# Crystals of space group Cmc2_1: band gaps

The table below gives calculated band gaps for 9 crystals of space group Cmc2_1, obtained with r2SCAN as implemented in GPAW. The crystal structures had been relaxed beforehand with PBEsol, not with the method used for these calculations. Mean atomic masses are included for reference and are derived from the formulae, not from the calculations.

```
crystal,mean atomic mass (u),band gap (eV)
ZnCd2S3,64.40,1.94
Ba2InSbTe5,127.69,0.84
Li2SnO3,30.10,2.67
Si2N2O,20.04,5.61
Na2Se3,56.58,0.77
Li2GeO3,22.42,4.39
Ga3As2N,62.17,1.24
Li2PbO3,44.85,1.54
Li2SiO3,14.99,6.02
```

In most cases, the entries with a larger band gap are those with a lower mean atomic mass. The trend does not hold for ZnCd2S3 and Na2Se3. Although ZnCd2S3 has the larger band gap of the two (1.94 eV versus 0.77 eV), its mean atomic mass of 64.40 u is higher than that of Na2Se3 (56.58 u). The entries Li2SiO3 6.02 eV, Li2GeO3 4.39 eV, Li2SnO3 2.67 eV, Li2PbO3 1.54 eV differ in a single element, taken from successive rows of one group. Going down the group, the band gap decreases each time. The 5 crystals that contain oxygen have a mean band gap of 4.05 eV. For the remaining entries the mean is 1.20 eV.